PBE+U calculations performed in VASP 6.6.1 provide the maximum atomic spin moment, formation energy and volume per atom of the 12 crystals that contain selenium collected here. The mean atomic mass is included for reference. It is derived from the formula rather than from the calculations.

| crystal | structure | mean atomic mass (u) | max. spin moment of an atom (μB) | formation energy (eV/atom) | volume per atom (Å³) |
|---|---|---|---|---|---|
| RbGdSiSe4 | P2_12_12_1 | 83.8 | 6.9 | −1.51 | 30.8 |
| SrEu4Se5 | C2/m | 109.0 | 6.7 | −2.28 | 30.6 |
| EuY2Se4 | Pnma | 92.2 | 6.7 | −2.23 | 27.9 |
| SrGd2ZnSe5 | I4/mcm | 95.8 | 6.9 | −1.81 | 25.5 |
| EuGd2Se4 | I-42d | 111.8 | 6.9 | −2.16 | 25.4 |
| K2Ni3Se4O12 | C2/m | 36.3 | 1.8 | −1.46 | 15.6 |
| Mn2SeO5 | C2/m | 33.6 | 4.6 | −1.64 | 15.3 |
| Na2CoSe2O8 | C2/c | 30.1 | 2.8 | −1.51 | 14.2 |
| YVSe2O8 | Aem2 | 35.5 | 0.0 | −2.17 | 13.6 |
| Ba2CoSeO6 | I4/mmm | 50.9 | 2.7 | −2.05 | 13.1 |
| MnCuSe2O6 | P2_1/c | 37.2 | 4.6 | −1.33 | 12.6 |
| Li2Fe2SeO6 | C2/m | 27.3 | 4.2 | −1.64 | 10.8 |

The largest volume per atom in the table belongs to RbGdSiSe4 (30.8 Å³), the smallest volume per atom to Li2Fe2SeO6 (10.8 Å³). A higher mean atomic mass is, for most entries, accompanied by a larger volume per atom. This does not apply to every pair. EuGd2Se4 has a higher mean atomic mass than RbGdSiSe4 (111.8 u and 83.8 u) and nevertheless a smaller volume per atom (25.4 Å³ and 30.8 Å³). Likewise, Ba2CoSeO6 combines a higher mean atomic mass than Mn2SeO5 (50.9 u versus 33.6 u) with a smaller volume per atom (13.1 Å³ versus 15.3 Å³).